# Computed minimum direct gap and density across crystals of three elements

For each of 6 crystals of three elements, the table gives the minimum direct gap and density as calculated with PBE in VASP.

\begin{tabular}{lrrr}
\hline
crystal & structure & minimum direct gap (eV) & density (g/cm³) \\
\hline
Li4Br3Cl & Pm-3m & 5.2 & 3.147 \\
Sc2BN3 & P6\_3mc & 2.4 & 3.289 \\
HfGeO4 & F-43m & 4.4 & 3.396 \\
Si2Ge3Sn & Pmn2\_1 & 0.2 & 4.459 \\
Al2InSb3 & P3m1 & 0.4 & 4.590 \\
BaZnO2 & P3\_121 & 2.3 & 5.550 \\
\hline
\end{tabular}

- On the whole, the minimum direct gap falls as the density rises.
- Compare BaZnO2 with Si2Ge3Sn: the density is 5.550 g/cm³ against 4.459 g/cm³, so higher for BaZnO2, while the minimum direct gap of BaZnO2 is larger, 2.3 eV against 0.2 eV.
- BaZnO2 has the highest density (5.550 g/cm³), while Li4Br3Cl has the lowest density (3.147 g/cm³).